### Point defects in crystals that contain titanium, computed distance to the site's neighbours and density of states near the Fermi level

Calculations with PBEsol in the unnamed code gave distance to the site's neighbours and density of states near the Fermi level for 12 point defects in crystals that contain titanium. The results are listed below.

| crystal | crystal structure | defect | mean distance to neighbours (Å) | DOS within 0.4 eV of the Fermi level (states/eV per atom) |
|---|---|---|---|---|
| TiTaW2 | P2/m | 12.5% Bi | 3.0272 | 0.916 |
| TiIrO4 | Cmmm | 3.12% N | 1.9530 | 0.361 |
| TiPt8 | I4/mmm | 4.17% Au | 2.7938 | 0.824 |
| Ti3Au | Pm-3n | Cd-doped, cell of 64 atoms | 2.8607 | 1.044 |
| ZrTiSi2 | P2_1/m | 12.5% Al | 2.6847 | 0.408 |
| Ti2Cu | I4/mmm | 20% Ni | 2.7261 | 0.736 |
| TiTaSi4 | Amm2 | 25% Ge | 2.6183 | 0.432 |
| Ti2Rh | I4/mmm | 5.56% Nb | 2.8833 | 0.623 |
| TiNiSi2 | Pmmm | 25% Ta, +1.5% biaxial strain in the (010) plane | 2.6580 | 0.504 |
| Ti2O | CdI2 type | F-doped, cell of 27 atoms | 2.2020 | 0.456 |
| TiAl2W3C2 | P-3m1 | 25% O | 2.1892 | 0.499 |
| TiSe | Pnma | 12.5% Sn | 2.8567 | 0.639 |

Sorted by density of states near the Fermi level, the crystals show a mostly rising distance to the site's neighbours. A crystal with a higher density of states near the Fermi level usually has a larger distance to the site's neighbours. TiPt8 with 4.17% Au and Ti2Rh with 5.56% Nb break the trend. The density of states near the Fermi level is higher for TiPt8 with 4.17% Au (0.824 states/eV per atom) than for Ti2Rh with 5.56% Nb (0.623 states/eV per atom). The distance to the site's neighbours is smaller for TiPt8 with 4.17% Au (2.7938 Å) than for Ti2Rh with 5.56% Nb (2.8833 Å). TiAl2W3C2 with 25% O and ZrTiSi2 with 12.5% Al likewise do not follow the tendency. For TiAl2W3C2 with 25% O, the density of states near the Fermi level is 0.499 states/eV per atom. For ZrTiSi2 with 12.5% Al, it is 0.408 states/eV per atom. The distance to the site's neighbours is 2.1892 Å for TiAl2W3C2 with 25% O and 2.6847 Å for ZrTiSi2 with 12.5% Al. So TiAl2W3C2 with 25% O has the higher density of states near the Fermi level, but its distance to the site's neighbours is smaller. The distance to the site's neighbours is largest for TiTaW2 with 12.5% Bi (3.0272 Å) and smallest for TiIrO4 with 3.12% N (1.9530 Å).